# Calculated bulk modulus, Young's modulus and longitudinal speed of sound for crystals of space group I-4

Below are the bulk modulus, Young's modulus and longitudinal speed of sound of 14 crystals of space group I-4. They were calculated with UPET, using PET-OMAD-S.

| crystal | bulk modulus (GPa) | Young's modulus (GPa) | longitudinal speed of sound (km/s) |
|---|---|---|---|
| NaGaSnS4 | 19.99 | 19.7 | 3.08 |
| Li2AlGaTe4 | 28.45 | 28.7 | 3.12 |
| AlGaCdTe4 | 28.68 | 42.4 | 3.08 |
| GaInHgTe4 | 29.15 | 38.1 | 2.73 |
| GaInAg2Te4 | 43.48 | 44.0 | 3.31 |
| SiGe4SnPb2 | 50.42 | 54.5 | 3.51 |
| Li2AlBS4 | 56.02 | 64.0 | 6.37 |
| InTlCu2Se4 | 57.35 | 51.0 | 3.58 |
| Si2Ge4SnPb | 58.72 | 73.5 | 4.17 |
| BaW2PbO8 | 65.03 | 59.6 | 3.57 |
| ZnCuAgSiSe4 | 66.17 | 61.6 | 4.21 |
| ZnCuAgGeS4 | 75.46 | 70.8 | 4.87 |
| Cd2SiGeP4 | 76.24 | 92.5 | 5.34 |
| Ca2WSeO8 | 84.60 | 96.6 | 5.08 |

At 96.6 GPa, Ca2WSeO8 showed the highest Young's modulus of the table. NaGaSnS4 showed the lowest Young's modulus, at 19.7 GPa. A higher Young's modulus generally went together with a higher bulk modulus.

Li2AlBS4 and BaW2PbO8 did not follow this tendency. Li2AlBS4 had the higher Young's modulus of the two (64.0 GPa against 59.6 GPa), but its bulk modulus of 56.02 GPa was lower than the 65.03 GPa of BaW2PbO8. Si2Ge4SnPb also departed from the tendency when compared with ZnCuAgSiSe4. Its Young's modulus was higher (73.5 GPa against 61.6 GPa), but its bulk modulus was lower (58.72 GPa against 66.17 GPa). Averaged over the 5 crystals that contain gallium, the Young's modulus was 34.6 GPa. For the remaining crystals the mean was 69.3 GPa. Whether each of these crystals can actually be made was not shown by the calculations. Some of them exist only on paper.